The following table holds results for 9 crystals that contain tin, namely their density of states near the Fermi level, density and mean nearest-neighbour distance. These were computed with PBE in the unnamed plane-wave code.

| crystal | structure | DOS within 0.2 eV of the Fermi level (states/eV per atom) | density (g/cm³) | mean nearest-neighbour distance (Å) |
|---|---|---|---|---|
| TiSnPb2Se6 | Pmm2 | 0.15 | 5.7 | 2.60 |
| Cu3Au3Sn2 | R-3m | 0.27 | 12.1 | 2.69 |
| Si2Sn3C3 | P3m1 | 0.28 | 5.3 | 2.12 |
| InCu6Sn | Pmm2 | 0.36 | 8.2 | 2.59 |
| CuPd5Sn2 | Pmm2 | 0.40 | 10.7 | 2.77 |
| Nb2SnC | P6_3/mmc | 0.44 | 8.2 | 2.40 |
| Al2Sn | Pnnm | 0.48 | 4.0 | 2.71 |
| Ge2Sn2TeO | P4mm | 0.56 | 6.3 | 2.74 |
| Ni3Sn | Fm-3m | 0.73 | 9.4 | 2.57 |

Of the crystals in the table, Cu3Au3Sn2 has the highest density, at 12.1 g/cm³, and Al2Sn has the lowest, at 4.0 g/cm³. The values in the table do not show any clear tendency linking the mean nearest-neighbour distance with the density. The crystals Cu3Au3Sn2 and Al2Sn have nearly the same mean nearest-neighbour distance, 2.69 Å and 2.71 Å, but clearly different values of the density, 12.1 g/cm³ and 4.0 g/cm³.